Calculated mean nearest-neighbour distance, bulk modulus and shear modulus of crystals of space group C2/m

The mean nearest-neighbour distance, bulk modulus and shear modulus in this table belong to 16 crystals of space group C2/m and result from calculations with PBEsol in the unnamed plane-wave code.

<table>
<tr><th>crystal</th><th>mean nearest-neighbour distance (Å)</th><th>bulk modulus (GPa)</th><th>shear modulus (GPa)</th></tr>
<tr><td>Cs2BiSbTe4</td><td>3.2565</td><td>27.6</td><td>15.13</td></tr>
<tr><td>Zr2Nb2ReW</td><td>2.8238</td><td>195.2</td><td>70.14</td></tr>
<tr><td>Ti2Co3PtIr2</td><td>2.6071</td><td>272.6</td><td>158.05</td></tr>
<tr><td>W3Si4Ge2</td><td>2.5987</td><td>218.0</td><td>182.45</td></tr>
<tr><td>Fe2Ni4Pt3</td><td>2.5436</td><td>234.2</td><td>96.23</td></tr>
<tr><td>Ti2NiS4</td><td>2.3396</td><td>104.9</td><td>64.67</td></tr>
<tr><td>Nb2S5</td><td>2.2850</td><td>31.2</td><td>12.78</td></tr>
<tr><td>YSc4N5</td><td>2.2167</td><td>199.6</td><td>151.90</td></tr>
<tr><td>Zr3Ti4N7</td><td>2.1375</td><td>273.8</td><td>170.13</td></tr>
<tr><td>In2Ag3BiO6</td><td>2.1039</td><td>113.9</td><td>27.18</td></tr>
<tr><td>Mg5Zn2O7</td><td>2.0989</td><td>165.3</td><td>106.37</td></tr>
<tr><td>La2AlGaO6</td><td>2.0086</td><td>187.3</td><td>84.69</td></tr>
<tr><td>Li2FeCoO4</td><td>1.9584</td><td>130.3</td><td>67.04</td></tr>
<tr><td>NbO2</td><td>1.9260</td><td>177.7</td><td>46.48</td></tr>
<tr><td>YIn2Cu3O6</td><td>1.9121</td><td>129.6</td><td>33.69</td></tr>
<tr><td>Na2Nb4O11</td><td>1.8970</td><td>56.6</td><td>23.18</td></tr>
</table>

The mean nearest-neighbour distance ranges from 1.8970 Å for Na2Nb4O11 up to 3.2565 Å for Cs2BiSbTe4. Knowing the mean nearest-neighbour distance of a crystal here tells you little about its shear modulus. Compare Zr3Ti4N7 with In2Ag3BiO6. Their mean nearest-neighbour distances almost match, at 2.1375 Å and 2.1039 Å, while their shear moduli differ clearly, at 170.13 GPa and 27.18 GPa.